Below are maximum atomic spin moments of 20 crystals that contain manganese, calculated with optB88-vdW using VASP. Before these calculations, all structures had been relaxed with PBEsol. The column of mean atomic mass is taken from the formulas alone.

| crystal | mean atomic mass (u) | max. spin moment of an atom (μB) |
|---|---|---|
| MnFe2CoNi12 (R-3m) | 58.12 | 3.1 |
| Mn2CdSnO6 (P-3m1) | 43.70 | 3.4 |
| BaNbMnSb2 (I-4m2) | 105.74 | 3.0 |
| MnCoSn2 (Imm2) | 87.82 | 2.3 |
| MnGa3Co3Pb (R3) | 81.01 | 3.1 |
| MnSi (zinc blende) | 41.51 | 2.5 |
| MnCoNiPt (Pmmm) | 91.91 | 2.8 |
| HfMn6Sn6 (P6/mmm) | 93.88 | 2.2 |
| MnFe2Ni6Pd3 (Pmm2) | 69.84 | 3.5 |
| MnB (I4_1/amd) | 32.87 | 1.5 |
| MnFe3 (P4/mmm) | 55.62 | 2.2 |
| Ta2NbMnO8 (Imm2) | 53.14 | 4.2 |
| MnCoNi6 (P4/mmm) | 58.25 | 3.2 |
| MgMn6Sn6 (P6/mmm) | 82.01 | 2.2 |
| Mn2Ni4HgSi (R-3m) | 71.67 | 3.3 |
| Mn2ZnS3 (C2/c) | 45.24 | 3.9 |
| MnAlGe (P4/nmm) | 51.52 | 1.7 |
| ZrMn6Sn6 (P6/mmm) | 87.16 | 2.2 |
| MnFe2Ni12Pt (R-3m) | 66.63 | 3.0 |
| MnFe2Ni12Pd (R-3m) | 61.09 | 3.0 |

No clear trend links maximum atomic spin moment to mean atomic mass in this set. The maximum atomic spin moment is largest for Ta2NbMnO8 and smallest for MnB, at 4.2 μB and 1.5 μB respectively.

Not every crystal listed is known to be makeable. Calculations of this kind cannot decide that, and some exist only on paper.